# Transverse speed of sound and estimated Vickers hardness for a set of crystals that contain arsenic

Below are transverse speed of sound and estimated Vickers hardness of 7 crystals that contain arsenic, calculated with GFN1-xTB using tblite.

| crystal | transverse speed of sound (km/s) | estimated Vickers hardness (GPa) |
|---|---|---|
| In4AsP3 (Cm) | 2.131 | 3.32 |
| In6AsP5 (Cm) | 2.232 | 3.57 |
| AlGa5As6 (R3) | 2.458 | 4.41 |
| GaAlAs2 (R3m) | 2.541 | 4.37 |
| Al8As7P (Pmm2) | 2.785 | 4.34 |
| Al3BAs2P2 (Pmm2) | 3.413 | 5.81 |
| B5SbAs2P2 (Imm2) | 4.914 | 17.72 |

- Transverse speed of sound ranges from 2.131 km/s for In4AsP3 up to 4.914 km/s for B5SbAs2P2.
- As a rule, the entries with a higher transverse speed of sound are also those with a higher estimated Vickers hardness.
- The trend does not hold for Al8As7P and AlGa5As6. Although the transverse speed of sound of Al8As7P is higher (2.785 km/s versus 2.458 km/s), its estimated Vickers hardness is lower (4.34 GPa versus 4.41 GPa).